This report covers 14 crystals of space group P2/m. For each of them I calculated the minimum direct gap and lattice parameter b with PBE in SIESTA, and the table gives the values.

```json
[
  {"crystal": "LuYF6", "minimum direct gap (eV)": 7.3, "b (Å)": 3.944},
  {"crystal": "LaLuF6", "minimum direct gap (eV)": 6.4, "b (Å)": 4.089},
  {"crystal": "LaScF6", "minimum direct gap (eV)": 4.7, "b (Å)": 4.018},
  {"crystal": "ZrHf3O8", "minimum direct gap (eV)": 3.6, "b (Å)": 3.247},
  {"crystal": "Ca5ZnO6", "minimum direct gap (eV)": 3.2, "b (Å)": 3.365},
  {"crystal": "La4SeSO4", "minimum direct gap (eV)": 2.9, "b (Å)": 4.099},
  {"crystal": "Nb2O5", "minimum direct gap (eV)": 2.3, "b (Å)": 3.876},
  {"crystal": "Hf3TiO8", "minimum direct gap (eV)": 2.3, "b (Å)": 3.185},
  {"crystal": "ZrTi3O8", "minimum direct gap (eV)": 1.9, "b (Å)": 3.062},
  {"crystal": "Zn4SiSnO8", "minimum direct gap (eV)": 1.6, "b (Å)": 2.997},
  {"crystal": "MgZn4CdO6", "minimum direct gap (eV)": 1.1, "b (Å)": 3.107},
  {"crystal": "YScAl2N4", "minimum direct gap (eV)": 0.7, "b (Å)": 3.150},
  {"crystal": "Cd4SiSnO8", "minimum direct gap (eV)": 0.6, "b (Å)": 3.134},
  {"crystal": "Y2ScAlN4", "minimum direct gap (eV)": 0.3, "b (Å)": 3.274}
]
```

As far as I can see, the minimum direct gap tends to follow the lattice parameter b: where the lattice parameter b is larger, the minimum direct gap is usually larger too. I note an exception in Y2ScAlN4 compared with ZrTi3O8: its lattice parameter b is larger (3.274 Å versus 3.062 Å), while its minimum direct gap is smaller (0.3 eV versus 1.9 eV). The lattice parameter b of LaLuF6, 4.089 Å, is close to that of La4SeSO4, 4.099 Å. The minimum direct gap is not, since I get 6.4 eV and 2.9 eV.

I should add that these calculations say nothing about whether every one of these crystals can be made. Some exist only on paper.